Table of defect formation energy, outward shift of the neighbours and maximum shift of a host atom for point defects in crystals that contain selenium

Calculations with r2SCAN in the unnamed code give the defect formation energy, outward shift of the neighbours and maximum shift of a host atom for each of the 6 point defects in crystals that contain selenium in the table.

```
crystal     crystal structure                                               defect  defect formation energy (eV)  mean outward shift of neighbours (Å)  max. shift of a host atom (Å)
Ge3SnTe3Se                 Pm           Ge vacancy (site 2 of 3), cell of 31 atoms                         0.127                                 0.052                          0.466
SnPb4TeSe4                 Cm    Sn-on-Se antisite (site 2 of 4), cell of 30 atoms                         3.004                                 0.000                          0.091
Pb2TeSe                  C2/m           Se vacancy (site 1 of 2), cell of 35 atoms                         2.636                                -0.018                          0.306
Lu4Se3S                 Pm-3m  Lu vacancy (next to 2 S and 4 Se), cell of 31 atoms                        -0.459                                -0.023                          0.074
CdSn3Se4                 R-3m    Cd-on-Sn antisite (site 2 of 2), cell of 32 atoms                        -0.386                                -0.091                          0.091
ZnBeTeSe                 Pmm2                  Be-on-Te antisite, cell of 32 atoms                         4.446                                -0.236                          0.662
```

On the whole, the maximum shift of a host atom and the defect formation energy rise together: where the maximum shift of a host atom is larger, the defect formation energy is mostly higher too. Compare the Ge vacancy in Ge3SnTe3Se with the Sn-on-Se antisite in SnPb4TeSe4: the maximum shift of a host atom is larger for the Ge vacancy in Ge3SnTe3Se (0.466 Å) than for the Sn-on-Se antisite in SnPb4TeSe4 (0.091 Å), while the defect formation energy of the Ge vacancy in Ge3SnTe3Se (0.127 eV) is lower than that of the Sn-on-Se antisite in SnPb4TeSe4 (3.004 eV). This is an exception to the tendency. The highest defect formation energy belongs to the Be-on-Te antisite in ZnBeTeSe, at 4.446 eV. The lowest defect formation energy belongs to the Lu vacancy in Lu4Se3S, at -0.459 eV.

All defects are taken as neutral. Their energies refer to atoms exchanged with the pure elements.